The table below gives calculated values of the ionisation energy, electron affinity and minimum direct gap for 10 sheets that contain tellurium. All calculations used HSE06 as implemented in VASP. For the geometries, we relied on an earlier relaxation with rev-vdW-DF2.

| crystal | form | ionisation energy (eV) | electron affinity (eV) | minimum direct gap (eV) |
|---|---|---|---|---|
| PbSb2Te4 | single layer | 5.41 | 4.2 | 1.3 |
| PbBi2Te4 | 2 layers | 5.30 | 4.3 | 1.0 |
| ZnBi2Te4 | single layer | 5.27 | 4.3 | 1.6 |
| MoTe2 | 2 layers | 5.18 | 3.7 | 1.6 |
| Sb4Te3Se3 | 2 layers | 5.12 | 4.6 | 0.6 |
| Sb2Te2Se | 2 layers | 5.06 | 4.6 | 0.5 |
| FeTe2C2N2 | single layer | 5.04 | 2.7 | 3.0 |
| WMoTe4 | 2 layers | 5.04 | 3.6 | 1.5 |
| WTe2 | parallel, Te over Te | 5.01 | 3.4 | 1.6 |
| GeTe | single layer | 4.97 | 4.4 | 1.1 |

At 5.41 eV, the ionisation energy of PbSb2Te4 is the highest in the table. That of GeTe, 4.97 eV, is the lowest. Within this set, the electron affinity shows no evident dependence on the ionisation energy.